### Surface energy and mean nearest-neighbour distance in films with (100) faces

The table below lists the surface energy and mean nearest-neighbour distance of 7 films with (100) faces, all calculated with EAM in LAMMPS.

| crystal | crystal structure | film | surface energy (J/m²) | mean nearest-neighbour distance (Å) |
|---|---|---|---|---|
| Al2CoNi(100) | P2_1 | 9.1 Å | 2.496 | 2.388 |
| CoCu(100) | C2/m | 8.1 Å | 1.708 | 2.492 |
| AlCu(100) | C2/m | 12.9 Å | 1.210 | 2.564 |
| FeNi(100) | P4/nmm | 7.5 Å | 1.978 | 2.416 |
| NiCu6(100) | C2/m | 4.2 Å | 2.292 | 2.495 |
| ZrTi(100) | Pmmn | 6.1 Å | 1.564 | 2.956 |
| FeCoNi(100) | Imm2 | 3.7 Å | 2.047 | 2.442 |

As a rule, though not without exceptions, the crystals whose surface energy is higher are those whose mean nearest-neighbour distance is smaller. Not every pair follows this rule. With 2.292 J/m² against 1.978 J/m², NiCu6(100) has a higher surface energy than FeNi(100), but its mean nearest-neighbour distance is larger: 2.495 Å compared with 2.416 Å. Of all the entries, Al2CoNi(100) shows the smallest mean nearest-neighbour distance and ZrTi(100) the largest, with values of 2.388 Å and 2.956 Å respectively.